We calculate the band gaps of 9 crystals that contain silicon with v2-sregTM, running VASP, and collect the results in this table. We take the crystal structures from relaxations carried out with HSE06. The calculations do not produce the mean atomic mass. We compute it from the formula.

| crystal | mean atomic mass (u) | band gap (eV) |
|---|---|---|
| Si3N4 (P31c) | 20 | 4.9 |
| TiSiO4 (F-43m) | 23 | 4.4 |
| ZnSiN2 (Pna2_1) | 30 | 3.4 |
| ZrSiO4 (F-43m) | 31 | 4.9 |
| SiS2 (C222_1) | 31 | 2.9 |
| Zr2SiGeO8 (I-4m2) | 34 | 4.8 |
| ZrSiGeSnO8 (I-4m2) | 37 | 3.4 |
| SiGeSn2O8 (I-4m2) | 39 | 2.3 |
| MgSiAs2 (I-42d) | 51 | 1.3 |

For the 3 crystals that contain zirconium, the band gap averages 4.4 eV, compared with 3.2 eV for the rest. In most cases, a crystal whose mean atomic mass is higher has a smaller band gap.

Compare ZrSiO4 with TiSiO4: ZrSiO4 has a higher mean atomic mass (31 u against 23 u), and still its band gap is larger (4.9 eV against 4.4 eV). Zr2SiGeO8 also breaks the tendency: its mean atomic mass of 34 u is higher than the 30 u of ZnSiN2, yet its band gap of 4.8 eV is larger than the 3.4 eV of ZnSiN2. Some of these crystals exist only on paper, and the calculations do not show whether all of them can be made.